Refractive index and birefringence calculated for crystals that contain lithium

The following table contains refractive index and birefringence for 9 crystals that contain lithium. The values were calculated with VASP 6.6.1 at the RPBE+D3 level.

```
crystal,structure,long-wavelength refractive index,"birefringence, extraordinary less ordinary index"
Li2Se,antifluorite,2.1,0.00
LiCl,rock salt,1.7,0.00
LiI,NiAs type,2.0,-0.01
Li2Te,antifluorite,2.2,0.00
LiF,rock salt,1.4,0.00
LiBr,rock salt,1.8,0.00
Li2BrCl,P4/mmm,1.8,-0.01
LiBr,NiAs type,1.8,-0.01
LiCl,NiAs type,1.7,0.00
```

The birefringence and the refractive index do not appear to be related in any clear way here.